# Computed electron affinity and band gap for films with (110) faces

This table gives the electron affinity and band gap of 9 films with (110) faces. All values were calculated with r2SCAN using GPAW 26.7.0. Before these calculations, I relaxed all structures with PBEsol.

| crystal | crystal structure | film | electron affinity (eV) | band gap (eV) |
|---|---|---|---|---|
| LuNbO4(110) | I4_1/amd | 10.1 Å | 3.5 | 4.22 |
| GaP(110) | zinc blende | 13.5 Å | 4.4 | 1.22 |
| CsCl(110) | CsCl type | 11.5 Å | 0.5 | 5.26 |
| RbBr(110) | rock salt | 19.4 Å | 1.2 | 4.51 |
| GeSn(110) | zinc blende | 10.8 Å, H-capped | 3.8 | 0.78 |
| Si3Ge(110) | Pmn2_1 | 10.4 Å, H-capped | 3.5 | 1.58 |
| InP(110) | zinc blende | 14.5 Å | 4.0 | 1.37 |
| CsI(110) | CsCl type | 15.9 Å | 1.0 | 4.21 |
| GaCuSe2(110) | I-42d | 5.9 Å | 4.7 | 0.78 |

Although their band gaps are almost equal, at 4.22 eV for LuNbO4(110) and 4.21 eV for CsI(110), the electron affinity differs clearly: 3.5 eV against 1.0 eV. Crystals with a larger band gap tend to have a smaller electron affinity, although the trend is not without exceptions. For GaP(110) and GeSn(110), the trend is reversed: GaP(110) has the larger band gap of the two (1.22 eV and 0.78 eV), but the electron affinity of GaP(110) (4.4 eV) is larger than that of GeSn(110) (3.8 eV).